On the Poisson's ratio, transverse speed of sound, estimated Vickers hardness and band gap of crystals that contain phosphorus

The table that follows gives calculated values of Poisson's ratio, transverse speed of sound, estimated Vickers hardness and band gap for 10 crystals that contain phosphorus. All calculations were run in CP2K with LDA.

```
crystal,Poisson's ratio,transverse speed of sound (km/s),estimated Vickers hardness (GPa),band gap (eV)
In3As2P (Imm2),0.296,2.338,4.50,0.0
AlIn3Sb3P (R3m),0.288,2.222,3.98,0.2
AlBP2 (R3m),0.220,5.341,11.52,0.4
In2AsP (P-4m2),0.296,2.391,4.58,0.0
Al3Ga2InP6 (P31m),0.268,3.671,7.11,1.4
Al3Ga3Sb2As3P (P31m),0.257,2.960,6.13,0.9
In4Sb3P (P-4m2),0.295,2.068,3.66,0.0
In6SbAsP4 (C222),0.297,2.377,4.46,0.0
Ga2AsP (P3m1),0.244,3.209,7.57,0.8
Al2InP2N (I-4m2),0.297,3.483,7.16,0.3
```

Crystals with a higher transverse speed of sound tend to have a larger band gap as well. The tendency is not without exceptions. Thus In2AsP has a higher transverse speed of sound than AlIn3Sb3P (2.391 km/s against 2.222 km/s), yet its band gap is smaller: 0.0 eV compared with 0.2 eV. Another departure concerns AlBP2, whose transverse speed of sound of 5.341 km/s is higher than the 2.960 km/s of Al3Ga3Sb2As3P. Even so, the band gap of AlBP2 (0.4 eV) is smaller than that of Al3Ga3Sb2As3P (0.9 eV).